For 7 crystals that contain cobalt, the band gap and volume per atom have been calculated with PBEsol+U, using SIESTA. The results are collected in the table below.

```
crystal             band gap (eV)  volume per atom (Å³)
CoSO4 (Cmcm)                  2.7                11.006
CaCo2O4 (spinel)              2.3                10.632
NaCoF4 (Cmmm)                 2.2                12.765
CaCo2Se4 (spinel)             1.0                21.575
CaCo2S4 (spinel)              1.3                18.257
NaCoO2 (R-3m)                 2.3                 9.355
Li6CoO4 (P4_2/nmc)            2.4                 9.107
```

The largest band gap in the table belongs to CoSO4 (2.7 eV), the smallest to CaCo2Se4 (1.0 eV). On the whole, volume per atom and band gap move in opposite directions across the table, although individual crystals depart from this. The comparison of CoSO4 with NaCoO2 runs against this tendency. Although the volume per atom of CoSO4 is larger, at 11.006 Å³ compared with 9.355 Å³, its band gap of 2.7 eV is larger than the 2.3 eV of NaCoO2. Averaged over the 4 crystals that contain oxygen, the band gap is 2.4 eV. For the remaining crystals the mean is 1.5 eV.